We calculated the density, maximum zone-centre phonon frequency without LO shift and mean nearest-neighbour distance of 14 crystals of three elements using SevenNet-0+D3(BJ) as implemented in SevenNet 0.13.0. The table below collects the values. The average atomic mass came from the formula alone, not from the calculations.

| crystal | structure | density (g/cm³) | max. phonon at Γ, no LO shift (cm⁻¹) | mean atomic mass (u) | mean nearest-neighbour distance (Å) |
|---|---|---|---|---|---|
| AgBF4 | Cmcm | 3.93 | 1010 | 32.4 | 1.60 |
| Ag2Si2O5 | P2 | 4.44 | 1115 | 39.1 | 1.78 |
| MgZnF4 | P-42_1m | 3.98 | 502 | 27.6 | 2.01 |
| ScGaN2 | R-3m | 5.72 | 675 | 35.7 | 2.16 |
| AlAuSe2 | Pmn2_1 | 6.74 | 359 | 95.5 | 2.44 |
| GaAlAs2 | P3m1 | 4.47 | 304 | 61.6 | 2.46 |
| LiGaBr4 | Cmmm | 4.28 | 316 | 66.0 | 2.54 |
| Hg2ICl | I4mm | 7.45 | 231 | 140.9 | 2.59 |
| LiScBr4 | Cmmm | 3.85 | 262 | 61.9 | 2.63 |
| NaBeSb | P6_3/mmc | 3.86 | 396 | 51.3 | 2.68 |
| CdHg2Te3 | P3m1 | 7.07 | 147 | 149.4 | 2.83 |
| CsCdCl3 | cubic perovskite | 3.97 | 210 | 70.3 | 2.86 |
| Bi2Te2Se | R-3m | 7.89 | 146 | 150.4 | 3.06 |
| KCdSb | P4/nmm | 4.85 | 131 | 91.1 | 3.15 |

Where the mean nearest-neighbour distance was larger, the maximum zone-centre phonon frequency without LO shift was usually lower. Not every pair followed this tendency. NaBeSb had the larger mean nearest-neighbour distance (2.68 Å against 2.46 Å for GaAlAs2), yet its maximum zone-centre phonon frequency without LO shift was higher: 396 cm⁻¹ against 304 cm⁻¹. The 3 crystals that contain cadmium had a mean maximum zone-centre phonon frequency without LO shift of 163 cm⁻¹, the rest one of 483 cm⁻¹. The highest maximum zone-centre phonon frequency without LO shift belonged to Ag2Si2O5 (1115 cm⁻¹), the lowest to KCdSb (131 cm⁻¹).